Below, 13 crystals that contain zinc are listed together with their bulk modulus, Debye temperature, shear modulus and density. All values were obtained from calculations with Stillinger-Weber in LAMMPS.

```
crystal        structure  bulk modulus (GPa)  elastic Debye temperature (K)  shear modulus (GPa)  density (g/cm³)
Zn2Cd2TeSeS2        Fmm2                65.8                          286.0                   33              5.2
Zn4Cd6Te3SeS6         P1                66.2                          278.6                   32              5.2
ZnCd4HgSe5S           P1                56.7                          250.5                   30              6.0
Zn4CdTeSe4          Imm2                65.3                          258.4                   28              5.5
ZnHg2Te3            P3m1                46.4                          155.9                   16              7.4
Zn2Cd4Te3S3           C2                58.7                          253.7                   28              5.4
Zn4Te2SeS             P1                81.9                          285.9                   33              5.2
CdZnS2             P-4m2                73.6                          321.5                   33              4.5
Zn3Te2Se            Imm2                69.1                          252.4                   28              5.6
HgZnTe2           P6_3mc                48.0                          166.4                   17              7.0
Zn3Cd2SeS4            Cm                72.3                          320.2                   34              4.7
Zn8Te3Se2S3           Pm                84.0                          301.1                   34              5.0
Zn4TeSeS2          I-42m                81.5                          314.8                   35              4.8
```

Values of Debye temperature extend from 155.9 K, calculated for ZnHg2Te3, up to 321.5 K, calculated for CdZnS2. As a rule, crystals whose Debye temperature is higher have a lower density. An exception is formed by Zn4CdTeSe4 and Zn2Cd4Te3S3: Zn4CdTeSe4 has the higher Debye temperature (258.4 K against 253.7 K), yet its density is higher (5.5 g/cm³ against 5.4 g/cm³). The mean Debye temperature is 190.9 K among the 3 crystals that contain mercury and 287.3 K among the others.

Whether each of these crystals can actually be made is not established by such calculations. Some of them are known only on paper.